This table summarises the gap between filled and empty levels, defect formation energy and outward shift of the neighbours of 7 point defects in crystals that contain indium. The values are not measured but were calculated with r2SCAN in VASP.

| crystal | crystal structure | defect | gap between filled and empty levels (eV) | defect formation energy (eV) | mean outward shift of neighbours (Å) |
|---|---|---|---|---|---|
| AlInAsP | P3m1 | P-on-Al antisite, cell of 36 atoms | 0.5 | 3.02 | 0.041 |
| Al2InN3 | Cmc2_1 | N vacancy (next to 3 Al and 1 In), cell of 23 atoms | 0.0 | 5.05 | -0.005 |
| In2O3 | Ia-3 | O vacancy, cell of 39 atoms | 1.3 | 1.20 | -0.023 |
| ScInN2 | P3m1 | Sc-on-In antisite (site 1 of 3), cell of 36 atoms | 1.6 | -4.34 | -0.036 |
| InAlSb2 | P3m1 | Al-on-In antisite, cell of 36 atoms | 0.9 | -0.08 | -0.120 |
| In5AsP4 | Cm | P vacancy (site 2 of 4), cell of 29 atoms | 0.0 | 2.99 | -0.177 |
| AlInAs2 | Cm | In vacancy (site 2 of 3), cell of 23 atoms | 0.0 | 3.80 | -0.248 |

Of the crystals in the table, 3 contain arsenic. Their mean gap between filled and empty levels is 0.2 eV, while that of the remaining crystals is 1.0 eV. The gap between filled and empty levels and the defect formation energy move in opposite directions in most cases, though not in every pair of crystals. One departure concerns the P-on-Al antisite in AlInAsP and the P vacancy in In5AsP4. With a gap between filled and empty levels of 0.5 eV, the P-on-Al antisite in AlInAsP exceeds the P vacancy in In5AsP4 (0.0 eV), while its defect formation energy, at 3.02 eV, is higher than that of the P vacancy in In5AsP4, at 2.99 eV. These defects are neutral. In each case the energy is for atoms exchanged with the pure elements.